For each of 9 niobium-doped crystals, the maximum atomic spin moment, distance to the site's neighbours, maximum gap near the Fermi level and change in volume per atom were calculated with PBE in the unnamed code and entered in the table below.

| crystal | crystal structure | defect | max. spin moment of an atom (μB) | mean distance to neighbours (Å) | max. gap near the Fermi level (eV) | change in volume (%) |
|---|---|---|---|---|---|---|
| Si3GeO8 | Cmmm | Nb-doped, cell of 48 atoms | 0.5 | 1.999 | 2.2 | 1.79 |
| ZrHf3O8 | Amm2 | Nb-doped, cell of 24 atoms | 0.5 | 2.010 | 3.3 | −0.62 |
| HfSiC2 | Cm | Nb-doped, −1.5% biaxial strain in the (11-20) plane, cell of 32 atoms | 0.1 | 2.048 | 0.7 | −0.60 |
| TiCoO3 | R-3 | Nb-doped, cell of 40 atoms | 2.4 | 2.016 | 0.3 | 1.19 |
| Ba4Ti2PtO10 | Cmce | Nb-doped, cell of 34 atoms | 0.4 | 1.998 | 1.1 | 2.01 |
| ZrO2 | P2_1/c | Nb-doped, cell of 24 atoms | 0.4 | 2.138 | 3.0 | −0.85 |
| HfTiO4 | Cm | Nb-doped, cell of 48 atoms | 0.1 | 2.042 | 3.0 | 0.92 |
| ZrSeF2 | P4/mmm | Nb-doped, cell of 32 atoms | 0.5 | 2.097 | 0.3 | −0.68 |
| MgSeO4 | Cmcm | Nb-doped, cell of 36 atoms | 0.2 | 1.851 | 2.9 | 1.53 |

The distance to the site's neighbours and the change in volume per atom broadly run against each other: crystals whose distance to the site's neighbours is larger mostly have a smaller change in volume per atom. A departure from this is found for Nb-doped HfTiO4 and Nb-doped ZrHf3O8. Although the distance to the site's neighbours of Nb-doped HfTiO4 is larger (2.042 Å versus 2.010 Å), its change in volume per atom is larger (0.92 % versus −0.62 %).